# Crystals that contain lanthanum: formation energy, volume per atom and density

The following table gives the formation energy, volume per atom and density of 10 crystals that contain lanthanum. The values are results of SevenNet-l3i5 calculations carried out in SevenNet 0.13.0.

| crystal | structure | formation energy (eV/atom) | volume per atom (Å³) | density (g/cm³) |
|---|---|---|---|---|
| La2ScAlO6 | P4/mmm | -3.305 | 12.30 | 6.018 |
| NaLaIrO4 | I4mm | -1.831 | 13.73 | 7.223 |
| RbLaTi2S6 | P4/mmm | -1.430 | 22.18 | 3.836 |
| La2TiFeS6 | Fm-3m | -1.390 | 19.74 | 4.828 |
| LaCdCuPd | F-43m | -0.432 | 21.20 | 8.250 |
| LaNb2AgO7 | I-4m2 | -2.457 | 15.26 | 5.388 |
| LaAlAu2O4 | C2/m | -1.878 | 15.24 | 8.494 |
| LaAlSe3 | P6_3/mmc | -1.306 | 28.22 | 4.741 |
| LaAuGe | P6_3mc | -0.893 | 24.20 | 9.344 |
| La2LuScO6 | P3m1 | -3.401 | 14.48 | 6.809 |

- On the whole, the volume per atom is larger where the formation energy is higher.
- NaLaIrO4 and LaNb2AgO7 do not fit the pattern. With -1.831 eV/atom, NaLaIrO4 has a higher formation energy than LaNb2AgO7 with -2.457 eV/atom, yet the volume per atom of NaLaIrO4 (13.73 Å³) is smaller than that of LaNb2AgO7 (15.26 Å³).
- For the 5 crystals that contain oxygen, the mean volume per atom comes to 14.20 Å³. The remaining crystals average 23.11 Å³.
- The largest volume per atom belongs to LaAlSe3 (28.22 Å³) and the smallest to La2ScAlO6 (12.30 Å³).